Computed bulk modulus and Young's modulus for a set of crystals of the Cu3Au type

We report the bulk modulus and Young's modulus of 6 crystals of the Cu3Au type. Every value results from a calculation with vdW-DF-C09 in SIESTA.

| crystal | bulk modulus (GPa) | Young's modulus (GPa) |
|---|---|---|
| FeNi3 | 222.67 | 261.54 |
| Ni3Pt | 239.88 | 275.83 |
| Fe3Si | 233.08 | 179.33 |
| Ni3Si | 229.92 | 285.58 |
| VRh3 | 284.66 | 430.57 |
| VRu3 | 309.26 | 385.89 |

VRh3 has the highest Young's modulus in the table (430.57 GPa), and Fe3Si has the lowest Young's modulus (179.33 GPa). A higher bulk modulus mostly goes with a higher Young's modulus in this set. Compared with Ni3Si, Ni3Pt has a higher bulk modulus (239.88 GPa against 229.92 GPa), yet a lower Young's modulus (275.83 GPa against 285.58 GPa), contrary to the trend.